For this exercise I calculated the band gaps of 6 crystals that contain gallium with r2SCAN, running the unnamed code, and collected the results in the table below. All calculations start from structures relaxed with another method, PBEsol. I did not calculate the mean atomic mass. It comes directly from the chemical formula.

| crystal | mean atomic mass (u) | band gap (eV) |
|---|---|---|
| Ga6AsP5 (P3m1) | 54.01 | 1.671 |
| Sc3Al2GaN6 (C2/m) | 28.55 | 1.192 |
| Sc2Ga2SbN5 (I-4m2) | 42.12 | 0.381 |
| GaIn3N4 (R3m) | 58.78 | 0.146 |
| MnGaFeAs (P2_1) | 63.86 | 0.000 |
| TiGa (CsCl type) | 58.80 | 0.000 |

Crystals with a higher mean atomic mass mostly have a smaller band gap. There are exceptions, such as Ga6AsP5 and Sc3Al2GaN6: Ga6AsP5 has the higher mean atomic mass (54.01 u against 28.55 u), yet its band gap is larger (1.671 eV against 1.192 eV).

Calculations of this kind do not tell us whether all of these crystals can be made, and some of them exist only on paper.